So far, 12 crystals of space group P-6m2 have been calculated with rSCAN in VASP, and their Fermi velocity and mean nearest-neighbour distance are listed in the table. Only the mean atomic mass does not come from the calculations, since it follows directly from the formula.

| crystal | mean Fermi velocity (×10⁵ m/s) | mean atomic mass (u) | mean nearest-neighbour distance (Å) |
|---|---|---|---|
| TiMoN2 | 2.2 | 43.0 | 2.147 |
| Al2CuAg | 9.2 | 56.3 | 2.619 |
| HfRuN2 | 2.9 | 76.9 | 2.213 |
| ZrTiN2 | 4.2 | 41.8 | 2.190 |
| HfMoN2 | 2.7 | 75.6 | 2.190 |
| TiWN2 | 2.6 | 64.9 | 2.150 |
| HfVN2 | 3.3 | 64.4 | 2.136 |
| VWSb2 | 3.8 | 119.6 | 2.715 |
| TaWSb2 | 3.7 | 152.1 | 2.748 |
| HfTiN2 | 4.1 | 63.6 | 2.180 |
| BaHgBi | 3.8 | 182.3 | 3.264 |
| NbWSb2 | 3.5 | 130.1 | 2.751 |

Ranked by mean nearest-neighbour distance, BaHgBi stands at the top with 3.264 Å and HfVN2 at the bottom with 2.136 Å. Looking across the table, mean atomic mass and mean nearest-neighbour distance tend to rise together, although the trend is not strict. For HfVN2 and ZrTiN2, things go the other way: HfVN2 leads in mean atomic mass with 64.4 u against 41.8 u, but its mean nearest-neighbour distance is smaller, at 2.136 Å compared with 2.190 Å. With one element moving down its group, the mean nearest-neighbour distance changes without a single direction: VWSb2 2.715 Å, NbWSb2 2.751 Å, TaWSb2 2.748 Å.